In the following table, 8 crystals of space group P6/mmm are compared by their densities, as calculated with PBE in the unnamed plane-wave code. Unlike the other columns, the mean atomic mass is derived from the formula rather than from the calculations.

```
crystal   mean atomic mass (u)  density (g/cm³)
Mg4S                        26              1.6
ZrSi7                       36              3.9
Ge2Te3O                     91              4.0
YF5                         31              4.3
CaLa2Cd3                   109              5.4
Mo3H                        72              7.9
CdCo2                       77              9.0
BaHf3O2                    117             10.9
```

There is a general tendency for the mean atomic mass to be higher when the density is higher. Compared with Ge2Te3O, Mo3H has a higher density (7.9 g/cm³ versus 4.0 g/cm³) but a lower mean atomic mass (72 u versus 91 u), contrary to the general pattern. Volume per atom explains why Ge2Te3O is less dense than Mo3H even with heavier atoms. The values are 37.55 Å³ for Ge2Te3O and 15.21 Å³ for Mo3H.